## Table of band gap, electron affinity and ionisation energy for films with (100) faces

For 11 films with (100) faces, the band gap, electron affinity and ionisation energy were calculated with PBE+D3(BJ) using GPAW 26.7.0, and the results are given below. Before these calculations, all structures had been relaxed with PBE.

| crystal | crystal structure | film | band gap (eV) | electron affinity (eV) | ionisation energy (eV) |
|---|---|---|---|---|---|
| Li2AgSb(100) | Cmcm | 12.1 Å | 0.412 | 2.89 | 3.298 |
| InCuSe2(100) | Pmn2_1 | 8.3 Å | 0.413 | 4.51 | 4.924 |
| AlGa2Sb2As(100) | Imm2 | 8.6 Å | 0.520 | 4.17 | 4.692 |
| BaCdSbF(100) | P4/nmm | 9.3 Å | 0.832 | 2.38 | 3.214 |
| BiSbSe3(100) | Pnma | 5.8 Å | 0.956 | 4.25 | 5.202 |
| Ga2AsP(100) | Pmn2_1 | 5.9 Å | 1.022 | 4.38 | 5.397 |
| LiBeP(100) | P4/nmm | 9.0 Å | 1.325 | 3.11 | 4.436 |
| Al3AsN2(100) | Imm2 | 8.2 Å | 1.473 | 3.65 | 5.126 |
| Ga2SbP(100) | Pmn2_1 | 4.1 Å | 1.644 | 3.72 | 5.368 |
| MgZn2SeS2(100) | I-4m2 | 4.0 Å | 2.866 | 3.08 | 5.948 |
| Al2O3(100) | C2/m | 5.8 Å | 4.215 | 2.76 | 6.974 |

The ionisation energy ranges from 3.214 eV for BaCdSbF(100) to 6.974 eV for Al2O3(100). Where the band gap is larger, the ionisation energy is usually higher too. BaCdSbF(100) has a larger band gap than InCuSe2(100) (0.832 eV against 0.413 eV), yet its ionisation energy is lower: 3.214 eV against 4.924 eV.